Calculated maximum shift of a host atom and density of states near the Fermi level of boron interstitials

For 9 boron interstitials, the maximum shift of a host atom and density of states near the Fermi level given below were calculated with PBE using VASP.

```
crystal,crystal structure,defect,max. shift of a host atom (Å),DOS within 0.4 eV of the Fermi level (states/eV per atom)
Hf4Al2CN,P-3m1,"B interstitial, cell of 33 atoms",0.27,0.35
ZrNb3B8,P6/mmm,"B interstitial, cell of 25 atoms",0.28,0.30
NaIn2,P6/mmm,"B interstitial, cell of 37 atoms",0.25,0.40
PdPtSi2,Pmc2_1,"B interstitial, cell of 33 atoms",1.00,0.29
WMoSi4,Pmmn,"B interstitial, cell of 25 atoms",0.27,0.24
W3MoN4,P3m1,"B interstitial, cell of 33 atoms",1.07,0.58
MoP,WC type,"B interstitial, cell of 37 atoms",0.13,0.36
CaPt2,cubic Laves,"B interstitial, cell of 25 atoms",0.49,0.54
Ni3Si,Cu3Au type,"B interstitial, cell of 33 atoms",0.10,0.48
```

The maximum shift of a host atom of these crystals shows no clear dependence on their density of states near the Fermi level. Among these crystals the density of states near the Fermi level is highest for the B interstitial in W3MoN4 (0.58 states/eV per atom) and lowest for the B interstitial in WMoSi4 (0.24 states/eV per atom).